For 16 crystals that contain aluminium, the table gives the minimum optical phonon frequency, volume per atom, elastic constant C33 and bulk modulus as calculated with EAM. The calculations were run in LAMMPS.

| crystal | structure | min. optical phonon at Γ (cm⁻¹) | volume per atom (Å³) | C33 (GPa) | bulk modulus (GPa) |
|---|---|---|---|---|---|
| Al4NiCu2 | R3m | 52.36 | 14.68 | 100.6 | 77.59 |
| Al5Co | P4/mmm | 85.49 | 15.66 | 93.2 | 81.73 |
| Ti2Al2Cu | R3m | 62.96 | 16.39 | 129.5 | 84.37 |
| AlCoCu2 | R3m | 60.39 | 12.79 | 171.4 | 87.59 |
| Al3Cu3Ag | R3m | 43.90 | 14.88 | 131.3 | 97.05 |
| Al3NiAg | R3m | 65.25 | 15.73 | 128.8 | 97.38 |
| Al2Cu4Pt | R3m | 37.51 | 13.44 | 173.8 | 97.58 |
| AlCo3Cu4 | P3m1 | 33.34 | 11.96 | 198.6 | 101.73 |
| Al5Ni2 | R-3m | 66.56 | 13.84 | 211.6 | 116.44 |
| AlCu2Pt | I-4m2 | 128.57 | 13.15 | 139.0 | 127.87 |
| AlNi | R-3m | 196.02 | 12.24 | 275.3 | 150.43 |
| AlNi6Pt | P4/mmm | 113.00 | 11.73 | 199.8 | 160.36 |
| AlCoNi | P3m1 | 135.45 | 11.72 | 318.1 | 186.48 |
| AlCoPt2 | R3m | 60.05 | 14.25 | 270.7 | 199.35 |
| AlCuPt2 | I-4m2 | 117.31 | 13.97 | 254.3 | 208.52 |
| AlPt4 | I4/m | 91.75 | 15.01 | 314.7 | 253.30 |

As a general tendency, the bulk modulus and the elastic constant C33 rise together: crystals whose bulk modulus is higher usually have a higher elastic constant C33. One exception is Al3NiAg compared with AlCoCu2: its bulk modulus is higher, 97.38 GPa against 87.59 GPa, but its elastic constant C33 of 128.8 GPa is lower than the 171.4 GPa of AlCoCu2.

AlCu2Pt and Al2Cu4Pt also depart from the tendency: the bulk modulus is higher for AlCu2Pt (127.87 GPa) than for Al2Cu4Pt (97.58 GPa), whereas the elastic constant C33 is lower for AlCu2Pt (139.0 GPa) than for Al2Cu4Pt (173.8 GPa). At 318.1 GPa, the elastic constant C33 of AlCoNi is the highest in this set, while Al5Co has the lowest elastic constant C33, 93.2 GPa.